**Computed values of longitudinal speed of sound, Poisson's ratio, shear modulus and Debye temperature in crystals that contain gallium**

GPAW 26.7.0 was used with PBEsol+D3 to calculate longitudinal speed of sound, Poisson's ratio, shear modulus and Debye temperature. The calculations cover 7 crystals that contain gallium. The table below gives the results.

<table>
<tr><th>crystal</th><th>longitudinal speed of sound (km/s)</th><th>Poisson's ratio</th><th>shear modulus (GPa)</th><th>elastic Debye temperature (K)</th></tr>
<tr><td>GaAs (zinc blende)</td><td>4.95</td><td>0.26</td><td>42</td><td>328.90</td></tr>
<tr><td>GaIn3P4 (P-43m)</td><td>5.07</td><td>0.30</td><td>35</td><td>315.79</td></tr>
<tr><td>GaInP2 (P-4m2)</td><td>5.38</td><td>0.29</td><td>39</td><td>345.13</td></tr>
<tr><td>Ga2AsP (P-4m2)</td><td>5.48</td><td>0.26</td><td>46</td><td>370.16</td></tr>
<tr><td>Ga3InP4 (P-43m)</td><td>5.74</td><td>0.28</td><td>44</td><td>380.16</td></tr>
<tr><td>GaP (zinc blende)</td><td>6.18</td><td>0.27</td><td>50</td><td>423.85</td></tr>
<tr><td>GaB3N4 (P-43m)</td><td>11.75</td><td>0.21</td><td>228</td><td>1206.80</td></tr>
</table>

As a rule, the Debye temperature is higher in crystals whose longitudinal speed of sound is higher. GaIn3P4 and GaAs are an example of an exception. Although the longitudinal speed of sound of GaIn3P4 is higher, at 5.07 km/s against 4.95 km/s, its Debye temperature is lower, at 315.79 K against 328.90 K.